The table below lists the density of states near the Fermi level, maximum atomic spin moment and lattice parameter a of 11 crystals of space group P4/mmm, calculated with optB88-vdW in VASP.

```
crystal	DOS within 0.2 eV of the Fermi level (states/eV per atom)	max. spin moment of an atom (μB)	a (Å)
MnPt	0.5	3.792	2.9318
MnNi6Pt	1.6	3.211	3.6048
FeNi6Pt	1.3	2.823	3.6002
SrCrO2	0.7	2.768	3.9374
Fe2CoNi	1.1	2.564	3.6202
MgCo3O4	1.5	2.465	2.9691
TaCrN2	0.5	2.452	3.0621
TaVN2	0.7	1.026	3.0507
Ni6PdPt	1.7	0.725	3.6456
MgCu3O4	0.6	0.410	2.9861
SrNiO2	0.6	0.395	3.8489
```

The maximum atomic spin moment ranges from 0.395 μB for SrNiO2 to 3.792 μB for MnPt. The lattice parameter a and the maximum atomic spin moment do not appear to be related in any systematic way here. For MgCo3O4 and MgCu3O4, the lattice parameter a values of 2.9691 Å and 2.9861 Å are nearly equal, whereas the maximum atomic spin moment values of 2.465 μB and 0.410 μB are not.